# Data brief on crystals of space group Pmc2_1: volume per atom, effective hole mass, effective electron mass and electronic permittivity

The table holds calculated volume per atom, effective hole mass, effective electron mass and electronic permittivity for 7 crystals of space group Pmc2_1. All runs used r2SCAN in the unnamed code.

| crystal | volume per atom (Å³) | hole mass (mₑ) | electron mass (mₑ) | electronic relative permittivity |
|---|---|---|---|---|
| CaAlNO | 13.31 | 1.222 | 0.38 | 3.93 |
| HfTiO4 | 18.41 | 3.739 | 1.62 | 3.44 |
| ScBN2 | 9.66 | 0.744 | 1.02 | 6.69 |
| GaAlN2 | 10.89 | 0.631 | 0.26 | 4.75 |
| Cs2Sn2Br5Cl | 36.72 | 1.346 | 0.65 | 3.72 |
| WSnO5 | 15.78 | 4.742 | 1.49 | 3.58 |
| AlCdNO | 12.75 | 1.070 | 0.24 | 4.74 |

I see a tendency for a higher electronic permittivity to go with a smaller volume per atom. It is not without exceptions. Compare Cs2Sn2Br5Cl with HfTiO4: Cs2Sn2Br5Cl has the higher electronic permittivity (3.72 versus 3.44), but a volume per atom (36.72 Å³) that is larger than that of HfTiO4 (18.41 Å³). I find the largest volume per atom for Cs2Sn2Br5Cl (36.72 Å³) and the smallest for ScBN2 (9.66 Å³).